**Crystals of three elements: transverse speed of sound and band gap**

For 6 crystals of three elements, we calculated the transverse speed of sound and band gap with LDA, using CP2K 2026.2. The results are collected in the table below.

```
crystal           transverse speed of sound (km/s)  band gap (eV)
AlGa4Sb5 (Imm2)                               2.50          0.392
Si6GeSn (Cm)                                  4.06          0.408
GaIn3P4 (P-43m)                               2.83          0.714
LaSnPb2 (P4/mmm)                              1.64          0.000
AlGa4As5 (I-4)                                2.98          0.760
AlIn2P3 (P3m1)                                3.01          1.133
```

As a rule, the transverse speed of sound tends to be higher where the band gap is larger. Against the tendency, the transverse speed of sound of AlGa4As5 is lower than that of Si6GeSn (2.98 km/s against 4.06 km/s), even though AlGa4As5 has the larger band gap (0.760 eV against 0.408 eV). For the 3 entries that contain aluminium, the band gap averages 0.762 eV. The remaining entries average 0.374 eV.